Calculated density and volume per atom for crystals that contain tungsten

We calculated the density and volume per atom of 11 crystals that contain tungsten with PBE, using VASP. The results are shown in the table below. The mean atomic mass is not a result of the calculations. It follows directly from the chemical formula.

```
crystal	density (g/cm³)	volume per atom (Å³)	mean atomic mass (u)
Ir4W (Cmmm)	17.86	17.72	191
DyW2 (Pmmn)	14.88	19.72	177
W2IF (P4/mmm)	12.23	17.43	128
NbW2 (rutile)	12.09	21.09	154
TaWC2 (Cmmm)	11.33	14.25	97
Al4W5Mo7 (P1)	11.20	15.74	106
W3Sn2P (P6/mmm)	11.09	20.47	137
PrW2I2 (Fmmm)	10.08	25.11	152
NaW (P4/mmm)	8.53	20.14	103
WSi5 (F-43m)	6.39	14.05	54
Al3WB2 (P4/mmm)	5.54	14.30	48
```

The volume per atom spans a range from 14.05 Å³ for WSi5 up to 25.11 Å³ for PrW2I2. These are the smallest and largest values in the table. The mean atomic mass and the volume per atom tend to go together here. In most cases, a crystal whose mean atomic mass is higher also has a volume per atom that is larger, although there can be exceptions. One exception is given by Ir4W and W3Sn2P, with values of mean atomic mass of 191 u and 137 u and values of volume per atom of 17.72 Å³ and 20.47 Å³. Here the crystal with the higher mean atomic mass, Ir4W, has the smaller volume per atom.